## Table of lattice parameter c, density and volume per atom for crystals of the NiAs type

For 12 crystals of the NiAs type we calculated lattice parameter c, density and volume per atom with optB88-vdW, using CP2K 2026.2, and collected the results in the table. The column for mean atomic mass is taken from the formula, not from the calculations.

| crystal | c (Å) | density (g/cm³) | mean atomic mass (u) | volume per atom (Å³) |
|---|---|---|---|---|
| ZrC | 5.3213 | 6.5 | 51.6 | 13.19 |
| MoC | 5.4729 | 8.6 | 54.0 | 10.39 |
| ZrN | 5.5273 | 7.1 | 52.6 | 12.27 |
| MoN | 5.5689 | 8.8 | 55.0 | 10.33 |
| AuSi | 5.5820 | 10.0 | 112.5 | 18.63 |
| AuBi | 5.6528 | 12.5 | 203.0 | 27.00 |
| TcN | 5.7161 | 9.5 | 55.5 | 9.79 |
| PdTe | 5.8337 | 8.5 | 117.0 | 22.89 |
| PdGe | 5.8659 | 8.4 | 89.5 | 17.78 |
| SiGe | 5.9603 | 4.3 | 50.4 | 19.32 |
| GaP | 6.2176 | 4.7 | 50.3 | 17.87 |
| NbS | 6.6854 | 6.6 | 62.5 | 15.77 |

The density ranges from 4.3 g/cm³ for SiGe up to 12.5 g/cm³ for AuBi. There is a tendency for the mean atomic mass to be higher in crystals whose density is higher. MoC and NbS go against this. The density is 8.6 g/cm³ for MoC and 6.6 g/cm³ for NbS, while the mean atomic mass is 54.0 u for MoC and 62.5 u for NbS, so MoC has the lower mean atomic mass despite its higher density. For NbS the volume per atom is 15.77 Å³, and for MoC it is 10.39 Å³. This is why NbS ends up less dense, even with the heavier atoms. For MoC and PdTe the density is almost the same, 8.6 g/cm³ and 8.5 g/cm³, but the mean atomic masses differ clearly, at 54.0 u and 117.0 u.